**Films that contain germanium, with calculated density of states near the Fermi level and work function**

Using GPAW with local orbitals and PBEsol, the density of states near the Fermi level and work function were calculated for 7 films that contain germanium. The results are tabulated below. All calculations start from structures relaxed with r2SCAN.

| crystal | crystal structure | film | DOS within 0.2 eV of the Fermi level (states/eV per atom) | work function (eV) |
|---|---|---|---|---|
| W2MoSi4Ge2(010) | C2/m | 9.1 Å | 0.49 | 4.5 |
| WGe2(100) | I4/mmm | 8.3 Å | 0.52 | 4.8 |
| TiPtGe2(010) | Pmc2_1 | 19.3 Å | 0.63 | 4.9 |
| Si2GeSnC2(11-20) | P3m1 | 5.2 Å | 0.31 | 4.7 |
| MoSiGe(010) | Fdd2 | 11.0 Å | 0.63 | 4.5 |
| TiGe2(010) | Fddd | 10.7 Å | 0.53 | 4.6 |
| WMoSi3Ge(010) | Amm2 | 9.1 Å | 0.50 | 4.4 |

Comparing the work function with the density of states near the Fermi level across the table reveals no consistent pattern.